## Films with (110) faces and their surface energy, density of states near the Fermi level and net spin moment per atom

The table lists the surface energy, density of states near the Fermi level and net spin moment per atom of 9 films with (110) faces. All values were calculated with PBEsol in GPAW.

```
crystal       crystal structure    film  surface energy (J/m²)  DOS within 0.2 eV of the Fermi level (states/eV per atom)  net moment per atom (μB)
MnFe3(110)               P4/mmm   3.9 Å                   3.11                                                      1.139                     2.992
Fe4Ni(110)                 I4/m   8.9 Å                   3.00                                                      1.173                     2.294
Fe(110)                     bcc  11.8 Å                   2.91                                                      1.052                     2.222
TiNi2W(110)              P4/mmm   5.6 Å                   2.70                                                      1.169                     0.122
MnRh(110)             CsCl type  16.9 Å                   2.28                                                      0.925                     2.023
FeCoPd(110)                I4mm   9.7 Å                   2.24                                                      1.063                     1.634
VPtSi(110)         half-Heusler   8.1 Å                   1.93                                                      0.802                     0.315
MnAl2Cu(110)             P4/mmm   4.0 Å                   1.70                                                      0.586                     0.771
MnRh2Ge(110)            Heusler   4.3 Å                   1.69                                                      0.638                     1.113
```

The surface energy is highest for MnFe3(110), 3.11 J/m², and lowest for MnRh2Ge(110), 1.69 J/m². There is a positive tendency. Where the density of states near the Fermi level is higher, the surface energy is mostly higher too. Not every pair fits. For Fe4Ni(110) the density of states near the Fermi level is 1.173 states/eV per atom and the surface energy is 3.00 J/m². For MnFe3(110) they are 1.139 states/eV per atom and 3.11 J/m². The surface energy of Fe4Ni(110) is lower, although its density of states near the Fermi level is higher. Compare Fe(110) and FeCoPd(110). Density of states near the Fermi level: 1.052 states/eV per atom and 1.063 states/eV per atom. Surface energy: 2.91 J/m² and 2.24 J/m². Similar density of states near the Fermi level, different surface energy. Crystals that contain iron: 4 entries, mean surface energy 2.81 J/m². All others: mean surface energy 2.06 J/m².